Calculated band gap, volume per atom and density of crystals that contain arsenic

The following table gives calculated values of band gap, volume per atom and density for 11 crystals that contain arsenic. The calculations were carried out in the unnamed code at the r2SCAN level. The column giving the mean atomic mass is determined by the formula of each crystal rather than by the calculations.

```
crystal          structure  band gap (eV)  mean atomic mass (u)  volume per atom (Å³)  density (g/cm³)
ZrCoAs        half-Heusler            1.4                 75.03                  16.3            7.646
AgHgAsTe3               Cc            1.0                127.70                  30.8            6.894
Ni2AsBr              P-6m2            0.0                 68.05                  16.4            6.893
Ga2In2Sb2AsP            Cm            0.0                 89.81                  28.0            5.325
AlGaIn2As4              Pm            0.7                 78.25                  25.5            5.098
AlGa2Sb2As          C222_1            0.8                 80.81                  26.8            5.008
GaInAsP              P-4m2            0.9                 72.61                  24.2            4.987
ZnSiSbAs        I2_12_12_1            0.7                 72.54                  24.4            4.939
AlIn4As3P2           I-4m2            0.9                 77.30                  26.2            4.904
LiAsSe2               R-3m            1.1                 59.95                  20.6            4.842
Al4SbAsP2               Cm            1.1                 45.82                  23.2            3.286
```

As a rule, though not without exceptions, the crystals with a higher mean atomic mass are also those with a larger volume per atom. Not all crystals follow the trend, as ZrCoAs and Al4SbAsP2 show. The mean atomic mass is higher for ZrCoAs (75.03 u versus 45.82 u), but the volume per atom of ZrCoAs, 16.3 Å³, is smaller than that of Al4SbAsP2, 23.2 Å³.